We calculated ionisation energy, minimum direct gap and electron affinity for 6 films with (110) faces that contain carbon with HSE06 in VASP, and the results are collected in the table below. The crystal structures had been relaxed beforehand with PBE.

\begin{tabular}{lrrrrr}
\hline
crystal & crystal structure & film & ionisation energy (eV) & minimum direct gap (eV) & electron affinity (eV) \\
\hline
TiC(110) & zinc blende & 11.7 Å & 3.906 & 0.93 & 3.092 \\
SiC(110) & zinc blende & 6.2 Å, H-capped & 5.806 & 3.45 & 2.357 \\
SiCO4(110) & C222\_1 & 4.5 Å & 9.987 & 8.46 & 1.654 \\
MgCO3(110) & Pnma & 9.4 Å & 7.940 & 5.87 & 2.086 \\
HfC(110) & zinc blende & 10.7 Å & 3.596 & 1.05 & 2.770 \\
C(110) & diamond & 6.3 Å, H-capped & 3.955 & 3.01 & 0.948 \\
\hline
\end{tabular}

Sorting by ionisation energy mostly sorts by minimum direct gap as well: crystals with a higher ionisation energy generally show a larger minimum direct gap. Compare TiC(110) with HfC(110): TiC(110) has the higher ionisation energy, 3.906 eV against 3.596 eV, and still its minimum direct gap is smaller, 0.93 eV against 1.05 eV. Of all the crystals listed, SiCO4(110) has the largest minimum direct gap (8.46 eV) and TiC(110) the smallest (0.93 eV).